# Screening results: maximum gap near the Fermi level and maximum shift of a host atom for copper interstitials

Here are 8 copper interstitials with their maximum gap near the Fermi level and maximum shift of a host atom. Every value was computed with PBE, and the runs were done in CP2K.

| crystal | crystal structure | defect | max. gap near the Fermi level (eV) | max. shift of a host atom (Å) |
|---|---|---|---|---|
| Ba2ScTaO6 | P4/mmm | Cu interstitial, cell of 31 atoms | 1.3 | 0.48 |
| Zn2SeS | P3m1 | Cu interstitial, +1% biaxial strain in the (0001) plane, cell of 37 atoms | 1.0 | 0.14 |
| SiGeO4 | I-4 | Cu interstitial, −2% biaxial strain in the (001) plane, cell of 31 atoms | 0.9 | 0.12 |
| SiGe4SnN8 | Pm | Cu interstitial, cell of 29 atoms | 0.7 | 0.63 |
| Hf3SnO8 | P-43m | Cu interstitial, cell of 25 atoms | 0.7 | 0.32 |
| CdSnF6 | R-3 | Cu interstitial, cell of 33 atoms | 0.5 | 0.15 |
| PbS | rock salt | Cu interstitial, cell of 33 atoms | 0.3 | 0.30 |
| SiGe | Cm | Cu interstitial, cell of 31 atoms | 0.3 | 0.13 |

In this table, the maximum gap near the Fermi level and the maximum shift of a host atom show no clear relation to each other. The largest maximum shift of a host atom belongs to the Cu interstitial in SiGe4SnN8 and the smallest maximum shift of a host atom to the Cu interstitial in SiGeO4, with 0.63 Å and 0.12 Å respectively.